For 9 crystals of space group Fm-3m that contain tellurium, the volume per atom, density and band gap were computed at the LDA level with GPAW. The table gives the results.

\begin{tabular}{lrrr}
\hline
crystal & volume per atom (Å³) & density (g/cm³) & band gap (eV) \\
\hline
Cr3Te & 12.83 & 9.178 & 0.000 \\
Pd3Te & 15.89 & 11.677 & 0.000 \\
K2TeCl6 & 25.74 & 2.999 & 2.120 \\
Ba2ZnTeO6 & 12.89 & 7.262 & 1.049 \\
Mo3Te & 15.93 & 10.824 & 0.000 \\
Rb2TeCl6 & 26.61 & 3.545 & 2.186 \\
Ga3Te & 20.74 & 6.741 & 0.000 \\
Cs2TeCl6 & 28.13 & 3.975 & 2.292 \\
Tl2TeCl6 & 25.42 & 5.438 & 2.128 \\
\hline
\end{tabular}

Crystals with a larger volume per atom mostly have a larger band gap as well. Ga3Te and Ba2ZnTeO6 go against this tendency. Ga3Te has the larger volume per atom (20.74 Å³ against 12.89 Å³), yet its band gap, 0.000 eV, is smaller than that of Ba2ZnTeO6, 1.049 eV.